Listed below are the maximum atomic spin moment, volume per atom, density and degree of spin polarisation near the Fermi level of 9 crystals that contain vanadium. All values were obtained from calculations with WC in SIESTA.

| crystal | max. spin moment of an atom (μB) | volume per atom (Å³) | density (g/cm³) | degree of spin polarisation (%) |
|---|---|---|---|---|
| VPd3 (I4/mmm) | 0.698 | 14.1 | 10.914 | 35.92 |
| VWO4 (Cmmm) | 1.468 | 10.5 | 7.882 | 33.81 |
| VC (WC type) | 0.605 | 9.2 | 5.707 | 12.25 |
| NbVO4 (Cmmm) | 1.482 | 10.8 | 5.314 | 82.97 |
| VO2 (P4_2/mnm) | 1.014 | 9.6 | 4.778 | 94.91 |
| VO2 (rutile) | 1.011 | 9.7 | 4.739 | 95.18 |
| VTeF2 (P4/mmm) | 1.559 | 19.3 | 4.661 | 76.29 |
| TiVO4 (Cmmm) | 0.910 | 10.1 | 4.478 | 99.49 |
| Rb2KVF6 (Fm-3m) | 1.814 | 17.3 | 3.601 | 100.00 |

A larger maximum atomic spin moment tends to go with a larger volume per atom in this table. This does not hold for VO2 (P4_2/mnm) and VPd3. The maximum atomic spin moment of VO2 (P4_2/mnm) is larger (1.014 μB against 0.698 μB), but its volume per atom is smaller (9.6 Å³ against 14.1 Å³). In this set, the maximum atomic spin moment is largest for Rb2KVF6 and smallest for VC, with values of 1.814 μB and 0.605 μB.